## Calculated minimum direct gap and ionisation energy for films with (110) faces

This table holds minimum direct gap and ionisation energy for 7 films with (110) faces. The values come from LDA calculations run in VASP. The crystal structures had been relaxed with r2SCAN before these calculations.

| crystal | crystal structure | film | minimum direct gap (eV) | ionisation energy (eV) |
|---|---|---|---|---|
| CdGeAs2(110) | I-42d | 4.2 Å | 0.925 | 5.519 |
| SiGe(110) | Imm2 | 10.3 Å, H-capped | 1.355 | 4.554 |
| ScAlN2(110) | P4/mmm | 6.4 Å | 1.241 | 3.868 |
| InCuSe2(110) | I-42d | 4.1 Å | 1.337 | 5.623 |
| BeSe(110) | zinc blende | 9.2 Å | 2.813 | 6.164 |
| SiO2(110) | rutile | 5.9 Å | 4.178 | 8.421 |
| KCl(110) | CsCl type | 13.2 Å | 4.150 | 5.785 |

The minimum direct gap and the ionisation energy tend to rise together: a larger minimum direct gap usually comes with a higher ionisation energy. Compare SiGe(110) with CdGeAs2(110). With 1.355 eV, SiGe(110) has a larger minimum direct gap than CdGeAs2(110) (0.925 eV), and still its ionisation energy of 4.554 eV is lower than that of CdGeAs2(110), which is 5.519 eV. The largest minimum direct gap in the table belongs to SiO2(110), at 4.178 eV. At the other end is CdGeAs2(110), with 0.925 eV.